Computed mean nearest-neighbour distance, density and band gap of crystals of space group Cm that contain nitrogen

This memo reports mean nearest-neighbour distance, density and band gap for 12 crystals of space group Cm that contain nitrogen. All values come from vdW-DF-C09 calculations in SIESTA 5.4.2.

```
crystal     mean nearest-neighbour distance (Å)  density (g/cm³)  band gap (eV)
AlB3PN3                                    1.56             2.54            1.0
GaB3PN3                                    1.57             3.27            1.1
Al2GaB3N6                                  1.62             3.71            1.4
Al3B3Sb2N4                                 1.76             4.10            0.0
Ta3NbN4O4                                  1.94             7.77            2.0
Ga5InN6                                    1.97             6.18            1.2
YGa5N6                                     1.98             5.73            1.5
YAl3PN3                                    1.99             3.56            1.2
TiWN                                       2.07            11.36            0.0
HfWN                                       2.12            15.55            0.0
NbWN2Cl2                                   2.18             7.03            0.0
Zr4Hf4C3N5                                 2.27            10.21            0.0
```

Zr4Hf4C3N5 tops the table in mean nearest-neighbour distance with 2.27 Å. AlB3PN3 sits at the bottom with 1.56 Å. In general, where the mean nearest-neighbour distance is larger, the density is higher too. Compare YAl3PN3 and Ta3NbN4O4. The mean nearest-neighbour distance of YAl3PN3 is larger, 1.99 Å against 1.94 Å, yet its density of 3.56 g/cm³ is lower than the 7.77 g/cm³ of Ta3NbN4O4. NbWN2Cl2 also breaks the pattern. It has the larger mean nearest-neighbour distance (2.18 Å against 2.07 Å for TiWN), yet its density is lower (7.03 g/cm³ against 11.36 g/cm³).